Lattice parameter a and density of crystals of space group Im-3m that contain tungsten

The table below collects the lattice parameter a and density for 12 crystals of space group Im-3m that contain tungsten, computed with PBE in VASP 6.6.1. As for the mean atomic mass, that's read straight off the formula rather than computed.

```
crystal  a (Å)  mean atomic mass (u)  density (g/cm³)
CoW7     6.301                168.23             17.9
ReW3O12  7.649                 58.11              6.9
Ta5W3    6.523                182.03             17.4
Ti5W3    6.378                 98.86             10.1
Au7W     6.562                195.33             18.4
K3W4O12  7.859                 54.98              7.1
Ag5W3    6.472                136.36             13.4
WMo7     6.322                106.94             11.2
Au5W3    6.501                192.05             18.6
TaAg4W3  6.472                145.49             14.3
W3Mo5    6.341                128.91             13.4
NbW7     6.394                172.47             17.5
```

If we look down the lattice parameter a column, K3W4O12 has the largest lattice parameter a, 7.859 Å, while CoW7 has the smallest lattice parameter a, 6.301 Å. Knowing the density of one of these crystals wouldn't let us guess its lattice parameter a with any confidence.

Here the method is PBE, which usually gives slightly larger volumes than measured and therefore slightly low densities.